### The net spin moment per atom outside the frozen 4f shells and band gap on the k-point mesh of crystals of four elements

I ran r2SCAN calculations in VASP 6.6.1 for 11 crystals of four elements, and the table below gives the net spin moment per atom outside the frozen 4f shells and band gap on the k-point mesh that came out of them. The crystal structures themselves had been relaxed beforehand with PBE+U. A gap below 0.1 eV counts as zero. I included the mean atomic mass, though it comes from the formula alone and not from the calculations.

| crystal | structure | net moment per atom, without frozen 4f (μB) | gap on the k-point mesh (eV) | mean atomic mass (u) |
|---|---|---|---|---|
| NdFe3B4O12 | C2 | 0.25 | 1.63 | 27 |
| NdHoNi2O6 | P4/mmm | 0.20 | 0.00 | 52 |
| BaTb2Mn2O7 | C2/m | 0.67 | 0.00 | 56 |
| Ho2NiRuO6 | P2_1/c | 0.00 | 0.31 | 59 |
| SrSm3Ni2O8 | Amm2 | 0.21 | 0.62 | 56 |
| SrHoMn4O7 | Cmc2_1 | 0.05 | 0.00 | 45 |
| SrNdCoO4 | Cmcm | 0.00 | 0.00 | 51 |
| SmV2BiO6 | P1 | 0.00 | 0.49 | 56 |
| TbCr3PbO7 | Cmm2 | 0.75 | 0.00 | 53 |
| Pr2Mn3Sb3O14 | C2/m | 0.18 | 0.76 | 47 |
| ErFe3B4O12 | R32 | 0.25 | 1.59 | 29 |

For NdHoNi2O6 and TbCr3PbO7 the mean atomic mass is nearly the same, 52 u against 53 u, whereas the net spin moment per atom outside the frozen 4f shells differs markedly, 0.20 μB against 0.75 μB. Between the mean atomic mass and the net spin moment per atom outside the frozen 4f shells I can see no clear relation in this table.

Calculations like these leave open whether all of the crystals can be made, and some have so far only been described on paper.